# Table of electron affinity, band gap and ionisation energy for films with (11-20) faces

This table contains calculated values of the electron affinity, band gap and ionisation energy for 11 films with (11-20) faces. The calculations were made with PBE in GPAW. Relaxation of the crystal structures had been carried out with PBEsol in advance.

```
crystal            crystal structure                    film  electron affinity (eV)  band gap (eV)  ionisation energy (eV)
Y2ScAlN4(11-20)                    –  8 Å, Al at the surface                   1.956          1.462                    3.42
Ga2InBiSb2(11-20)               P3m1                   8.9 Å                   3.688          0.533                    4.22
GeTe(11-20)                      R3m                  10.4 Å                   4.013          0.571                    4.58
InAlSb2(11-20)                   R3m                   4.5 Å                   3.466          1.311                    4.78
Si3Ge2C(11-20)                  P3m1                   3.6 Å                   4.284          0.517                    4.80
Al3Sb2As(11-20)                 P3m1                   8.5 Å                   4.011          0.812                    4.82
Al2CO(11-20)                     R3m                   8.1 Å                   4.667          0.180                    4.85
GaInAsP(11-20)                   R3m                   8.1 Å                   3.882          1.232                    5.11
Al2GaAs2P(11-20)                P3m1                   7.9 Å                   4.213          1.127                    5.34
Ga2PN(11-20)                    P3m1                   5.3 Å                   4.310          1.085                    5.40
ZnHgS2(11-20)                   P3m1                   7.9 Å                   4.320          1.607                    5.93
```

- The ionisation energy ranges from 3.42 eV for Y2ScAlN4(11-20) to 5.93 eV for ZnHgS2(11-20).
- The ionisation energy mostly increases along with the electron affinity.
- This does not hold for Si3Ge2C(11-20) and GaInAsP(11-20). The electron affinity of Si3Ge2C(11-20) is larger, 4.284 eV against 3.882 eV, while its ionisation energy is lower, 4.80 eV against 5.11 eV.
- For Si3Ge2C(11-20) and ZnHgS2(11-20), the electron affinity is almost the same (4.284 eV, 4.320 eV), whereas the ionisation energy is clearly different (4.80 eV, 5.93 eV).